### Computed volume per atom and density across crystals that contain selenium

The volume per atom and density of 9 crystals that contain selenium were computed in the unnamed code at the PBEsol level and are listed here.

\begin{tabular}{lrrr}
\hline
crystal & structure & volume per atom (Å³) & density (g/cm³) \\
\hline
Li2Se & antifluorite & 17.51 & 2.94 \\
Sc4TeSeC2 & R3m & 21.68 & 3.93 \\
MgTi2Se2S2 & C2/m & 18.45 & 4.40 \\
Sn4Se3S5 & R3m & 24.40 & 4.95 \\
Zn6SeS5 & P-62m & 16.43 & 5.32 \\
In2Se3 & C2/m & 26.83 & 5.78 \\
TaCu3Se3S & R3m & 21.40 & 6.21 \\
CdHgTeSe & R3m & 31.40 & 6.87 \\
Fe2TeSe3 & Pm & 17.03 & 7.74 \\
\hline
\end{tabular}

The volume per atom ranges from 16.43 Å³ for Zn6SeS5 to 31.40 Å³ for CdHgTeSe. The volume per atom and the density vary here without an evident connection. Density is the mean atomic mass divided by the volume per atom. With mass in u and volume in Å³, multiplying by 1.6605 gives g/cm³. Sc4TeSeC2 and TaCu3Se3S have nearly the same volume per atom, 21.68 Å³ and 21.40 Å³, but clearly different densities: 3.93 g/cm³ and 6.21 g/cm³.